## Computed values for crystals of space group P4mm that contain sulfur: maximum zone-centre phonon frequency without LO shift, volume per atom and band gap

For 9 crystals of space group P4mm that contain sulfur, we collect here the maximum zone-centre phonon frequency without LO shift, volume per atom and band gap as calculated with PBEsol using VASP.

```
crystal      max. phonon at Γ, no LO shift (cm⁻¹)  volume per atom (Å³)  band gap (eV)
Sr2Au2SeSF2                                   290                 18.69           0.28
Mg2Ag2CS                                      571                 17.40           0.35
CsNa2CuS2                                     381                 27.63           0.46
BaHfS3                                        346                 24.11           0.54
MgHfS3                                        402                 24.72           0.62
Na2Mg2CS                                      498                 17.97           0.66
TiPbSO2                                       461                 16.41           0.87
Li2Mg2CS                                      516                 15.72           1.17
WSO6                                         1227                 11.97           1.34
```

The band gap spans from 0.28 eV for Sr2Au2SeSF2 up to 1.34 eV for WSO6. There is a general trend for the volume per atom to be smaller where the band gap is larger. MgHfS3 does not fit this tendency: its band gap is larger than that of Mg2Ag2CS (0.62 eV against 0.35 eV), yet its volume per atom is larger (24.72 Å³ against 17.40 Å³). It is worth keeping in mind that such calculations say nothing about whether every one of these crystals can be made. Some are known only on paper.